Calculations with MACE-MPA-0+D3(BJ) in MACE gave the defect formation energy and outward shift of the neighbours shown here for 9 selenium vacancies in crystals that contain selenium.

| crystal | crystal structure | defect | defect formation energy (eV) | mean outward shift of neighbours (Å) |
|---|---|---|---|---|
| GaIn3Se4 | P3m1 | Se vacancy (site 1 of 4), cell of 31 atoms | 2.2 | -0.34 |
| In4TeSeS2 | P3m1 | Se vacancy, cell of 31 atoms | 2.4 | -0.33 |
| SiSe2 | Ibam | Se vacancy, +1.5% biaxial strain in the (100) plane, cell of 35 atoms | 2.6 | -0.08 |
| Mo4TeSe7 | P3m1 | Se vacancy (site 3 of 7), cell of 35 atoms | 2.9 | 0.04 |
| Hf3SeS5 | P3m1 | Se vacancy, cell of 35 atoms | 3.1 | 0.10 |
| Hf4TeSe7 | Pm | Se vacancy (site 6 of 7), cell of 23 atoms | 3.4 | 0.14 |
| Be4CdSe4S | Imm2 | Se vacancy (3-fold site), cell of 29 atoms | 3.6 | 0.14 |
| HfSnSe4 | P-3m1 | Se vacancy (next to 3 Hf), cell of 23 atoms | 3.4 | 0.16 |
| Hf2Se3S | P3m1 | Se vacancy (site 6 of 6), cell of 35 atoms | 3.1 | 0.26 |

- Of all entries, the Se vacancy in Be4CdSe4S has the highest defect formation energy, 3.6 eV, and the Se vacancy in GaIn3Se4 the lowest defect formation energy, 2.2 eV.
- Where the outward shift of the neighbours is larger, the defect formation energy is mostly higher as well.
- Against the trend, the Se vacancy in Hf2Se3S, although its outward shift of the neighbours (0.26 Å) is larger than that of the Se vacancy in Be4CdSe4S (0.14 Å), has a defect formation energy of 3.1 eV, which is lower than the 3.6 eV of the Se vacancy in Be4CdSe4S.

The defects are neutral. Their energies refer to atoms exchanged with the pure elements.